Results for films that contain tantalum: surface energy, work function, density of states near the Fermi level and mean nearest-neighbour distance

Calculations were carried out with GPAW at the r2SCAN level for 7 films that contain tantalum. The surface energy, work function, density of states near the Fermi level and mean nearest-neighbour distance obtained are listed below.

| crystal | crystal structure | film | surface energy (J/m²) | work function (eV) | DOS within 0.2 eV of the Fermi level (states/eV per atom) | mean nearest-neighbour distance (Å) |
|---|---|---|---|---|---|---|
| TaVRu2(110) | P4/mmm | 10.3 Å | 2.8 | 4.677 | 0.956 | 2.5720 |
| TaNb2Al9(001) | Immm | 17.2 Å | 2.1 | 4.357 | 0.311 | 2.6994 |
| HfTa2Ge6(001) | C222 | 13.7 Å | 2.0 | 4.274 | 0.515 | 2.6668 |
| HfTa2Si6(001) | C222 | 13.3 Å | 2.5 | 4.153 | 0.452 | 2.5800 |
| Hf2TaC3(010) | Immm | 9.1 Å | 1.8 | 3.551 | 0.192 | 2.2155 |
| TaC(001) | rock salt | 6.7 Å | 1.6 | 3.502 | 0.305 | 2.1595 |
| TaNbC(11-20) | P3m1 | 4.7 Å | 3.4 | 3.464 | 0.791 | 2.0947 |

A tendency is observed for the density of states near the Fermi level to be higher where the surface energy is higher. TaNb2Al9(001) goes against this: its surface energy is higher than that of HfTa2Ge6(001) (2.1 J/m² against 2.0 J/m²), yet its density of states near the Fermi level is lower (0.311 states/eV per atom against 0.515 states/eV per atom). The extremes of the surface energy are given by TaNbC(11-20) with 3.4 J/m² at the upper end and by TaC(001) with 1.6 J/m² at the lower end.